## Table of band gaps for crystals of space group C2/m that contain gallium

The 12 crystals of space group C2/m that contain gallium below are listed with their band gaps, computed by r2SCAN in GPAW. The geometries were taken from a prior relaxation with PBEsol. Mean atomic masses are derived from the formulas, not from the calculations.

```
crystal,mean atomic mass (u),band gap (eV)
NbVGa6,70.3,0.0
TaNbGa6,86.5,0.0
Al5Ga,34.1,0.0
GaIn2Cu3O6,48.8,0.8
Ga2In3N5,55.4,0.8
AlGaS3,38.6,1.2
ScGaCu2O4,38.2,1.6
GaInO3,46.5,2.4
Ga2O3,37.5,2.9
Li3GaIn2O6,34.7,3.3
LiGaSiO4,24.1,4.3
Li3Al2GaO6,20.0,6.0
```

Al5Ga and Li3GaIn2O6 have almost the same mean atomic mass (34.1 u and 34.7 u) but clearly different band gap (0.0 eV and 3.3 eV). The table shows a broad inverse relation between mean atomic mass and band gap: a higher mean atomic mass usually accompanies a smaller band gap. The trend does not hold for GaInO3 relative to Al5Ga: mean atomic mass 46.5 u against 34.1 u, band gap 2.4 eV against 0.0 eV. The crystal with the higher mean atomic mass thus has the larger band gap. Within the table, the 3 crystals that contain lithium show a mean band gap of 4.5 eV, compared with 1.1 eV for those that do not.